Table of calculated mean nearest-neighbour distance and formation energy for crystals of space group Cmcm

The table lists the calculated mean nearest-neighbour distance and formation energy of 10 crystals of space group Cmcm. All values were obtained with AM05 in SIESTA 5.4.2.

```
crystal   mean nearest-neighbour distance (Å)  formation energy (eV/atom)
MgTi2O5                                 1.890                      -3.149
LiTa2O5                                 1.875                      -2.510
SrTlI3                                  3.278                      -1.582
TlPbI3                                  3.255                      -0.924
CsCu2Br3                                2.669                      -0.871
BaPb                                    3.392                      -0.665
AgPbI3                                  3.086                      -0.614
VTe                                     2.787                      -0.116
TiCu                                    2.557                      -0.019
NbCu                                    2.551                       0.079
```

For the crystals in the table, the mean nearest-neighbour distance gives no clear indication of the formation energy. Of the crystals listed, NbCu has the highest formation energy (0.079 eV/atom) and MgTi2O5 the lowest formation energy (-3.149 eV/atom).